Values of mean nearest-neighbour distance, density of states near the Fermi level and density for 12 crystals of space group P-6m2 follow. They were calculated with PBE in GPAW 26.7.0.

\begin{tabular}{lrrr}
\hline
crystal & mean nearest-neighbour distance (Å) & DOS within 0.2 eV of the Fermi level (states/eV per atom) & density (g/cm³) \\
\hline
Cd2Bi & 3.1465 & 0.47 & 8.707 \\
Mg2Bi & 3.1270 & 0.54 & 5.382 \\
Hf7Nb2 & 2.9173 & 1.01 & 12.318 \\
Cu3Au3Sn2 & 2.7692 & 0.28 & 12.007 \\
CrWSb2 & 2.7487 & 0.65 & 10.174 \\
ScAl2As3 & 2.6540 & 0.23 & 4.634 \\
InNi3Bi & 2.5434 & 0.66 & 9.921 \\
MgZr4GeC2 & 2.4998 & 0.58 & 5.663 \\
Al6CoPt & 2.4690 & 0.38 & 5.682 \\
Ta4AlGeC2 & 2.3439 & 0.39 & 12.195 \\
HfWC2 & 2.2471 & 0.64 & 13.713 \\
ScV2BrN2 & 2.1182 & 0.76 & 5.338 \\
\hline
\end{tabular}

Of all entries, HfWC2 has the highest density and ScAl2As3 the lowest density, at 13.713 g/cm³ and 4.634 g/cm³. The density does not follow the density of states near the Fermi level in any clear way here.